## Shear modulus and elastic constant C13 for a set of crystals of space group P3m1 that contain carbon

The table lists the shear modulus and elastic constant C13 of 10 crystals of space group P3m1 that contain carbon, calculated with PET-OMat-S in UPET 0.3.1.

| crystal | shear modulus (GPa) | C13 (GPa) |
|---|---|---|
| V4WCN4 | 219.4 | 162.99 |
| Ta4WCN4 | 195.4 | 182.82 |
| Nb4WCN4 | 192.8 | 162.10 |
| Ta2Nb3MoC6 | 165.2 | 211.32 |
| Ta3VC2 | 104.7 | 137.31 |
| Al5Ga5C6N2 | 97.5 | 62.27 |
| ZrHf2B2C | 94.0 | 134.89 |
| HfNbMo2C2 | 89.5 | 137.71 |
| Si2C | 74.6 | 109.78 |
| HfCrC | 64.2 | 79.85 |

At 219.4 GPa, the shear modulus of V4WCN4 is the highest. At 64.2 GPa, that of HfCrC is the lowest. Crystals with a higher elastic constant C13 mostly have a higher shear modulus. Ta2Nb3MoC6 and V4WCN4 go against it. Although the elastic constant C13 of Ta2Nb3MoC6 (211.32 GPa) is higher than that of V4WCN4 (162.99 GPa), its shear modulus (165.2 GPa) is lower than the 219.4 GPa of V4WCN4. Another exception follows from HfNbMo2C2 and Al5Ga5C6N2. Although HfNbMo2C2 has a higher elastic constant C13 (137.71 GPa, against 62.27 GPa for Al5Ga5C6N2), its shear modulus is lower: 89.5 GPa against 97.5 GPa. Split the table: 3 crystals contain tungsten, with a mean shear modulus of 202.5 GPa. The others average 98.5 GPa. Across V4WCN4 219.4 GPa, Nb4WCN4 192.8 GPa, Ta4WCN4 195.4 GPa, where one element moves down its group, the shear modulus shows no steady trend.